A table of density and volume per atom for crystals of space group P2/c that contain oxygen

Using rev-vdW-DF2 in VASP, we calculated the density and volume per atom of 9 crystals of space group P2/c that contain oxygen, and the results are listed below. For mean atomic mass, the formula is all that is needed, so this column is not a calculated property.

| crystal | density (g/cm³) | volume per atom (Å³) | mean atomic mass (u) |
|---|---|---|---|
| Hg2TeO4 | 7.34 | 19.2 | 85 |
| Hg2SO4 | 6.92 | 17.0 | 71 |
| Cd2SO4 | 4.59 | 16.6 | 46 |
| FeClO | 3.73 | 15.9 | 36 |
| CrClO | 3.68 | 15.6 | 34 |
| VClO | 3.68 | 15.4 | 34 |
| Zn2SO4 | 3.82 | 14.1 | 32 |
| Cu2SO4 | 4.07 | 13.0 | 32 |
| Mg2SO4 | 2.23 | 15.4 | 21 |

On the whole, mean atomic mass and volume per atom go together here: where the mean atomic mass is higher, the volume per atom is usually larger too. Exceptions exist. Take Zn2SO4: its mean atomic mass, 32 u, is higher than that of Mg2SO4, 21 u. Yet its volume per atom, 14.1 Å³, is smaller than that of Mg2SO4, 15.4 Å³. Consider the series Zn2SO4 14.1 Å³, Cd2SO4 16.6 Å³, Hg2SO4 17.0 Å³, where one element moves down its group. Each step raises the volume per atom.